Computed density and density of states near the Fermi level: crystals of two elements

The table lists the density and density of states near the Fermi level of 10 crystals of two elements, as calculated with PBE+D2 in Quantum ESPRESSO. The mean atomic mass column is obtained from the formula alone, not from the calculations.

```
crystal,mean atomic mass (u),density (g/cm³),DOS within 0.2 eV of the Fermi level (states/eV per atom)
BP (Fmm2),21,2.2,0.0
AlNi (CsCl type),43,6.1,0.4
FeS (NiAs type),44,6.1,1.0
ScAg (CsCl type),76,6.3,0.9
NbSe2 (CdI2 type),84,6.3,0.6
MoSi2 (I4/mmm),51,6.3,0.1
ZrTe2 (CdI2 type),115,6.4,0.3
LiPd (WC type),57,7.1,0.3
Co2Te3 (R-3),100,8.1,0.7
NbMo (P2/m),94,9.3,0.6
```

Of all crystals in the table, BP has the lowest density (2.2 g/cm³) and NbMo the highest (9.3 g/cm³). Crystals with a higher mean atomic mass tend to have a higher density as well.

NbSe2 and LiPd go against this. Although the mean atomic mass of NbSe2 (84 u) is higher than that of LiPd (57 u), a lower density is obtained for NbSe2: 6.3 g/cm³ against 7.1 g/cm³. For NbSe2 and LiPd, the ordering in density is set by the volume per atom. The atoms of NbSe2 take up more room (21.9 Å³ against 13.3 Å³), and this outweighs their higher mass, since density is the ratio of the two. A further exception is seen for ZrTe2 and NbMo, where ZrTe2 has the higher mean atomic mass (115 u vs. 94 u) while its density, 6.4 g/cm³, is lower than that of NbMo, 9.3 g/cm³. Although the atoms of ZrTe2 are heavier on average, ZrTe2 has the lower density. The explanation lies in the volume per atom, which is 29.8 Å³ for ZrTe2 and 16.8 Å³ for NbMo. Density being mass per volume, the extra room more than makes up for the higher mass.